Calculated outward shift of the neighbours and gap between filled and empty levels for point defects in crystals that contain germanium

The table below lists the outward shift of the neighbours and gap between filled and empty levels of 7 point defects in crystals that contain germanium, calculated with PBEsol in the unnamed plane-wave code.

```
crystal,crystal structure,defect,mean outward shift of neighbours (Å),gap between filled and empty levels (eV)
Ge5SnN8,Pm,"N vacancy (site 7 of 8), cell of 27 atoms",-0.127,0.0
GeBi2Te4,–,"Bi-on-Te antisite (next to 3 Ge), sheet, cell of 28 atoms",-0.033,0.0
Ge2BiSb3Te8,P1,"Bi-on-Sb antisite (next to 3 Sb and 3 Te), cell of 28 atoms",0.056,0.0
SiGe7,Pmn2_1,"Ge vacancy (site 6 of 7), cell of 31 atoms",-0.317,0.0
ZrHfGe2O8,I-4,"Ge vacancy (site 1 of 2), cell of 23 atoms",0.178,0.2
Ca3GeO,Imma,"Ca vacancy (11-fold site), cell of 29 atoms",0.092,0.0
Ge2N2O,Cmc2_1,"O vacancy, cell of 29 atoms",-0.265,2.7
```

In the table, the Ge vacancy in ZrHfGe2O8 has the largest outward shift of the neighbours and the Ge vacancy in SiGe7 the smallest, with values of 0.178 Å and -0.317 Å respectively. The outward shift of the neighbours does not appear to follow the gap between filled and empty levels in any clear way across this table.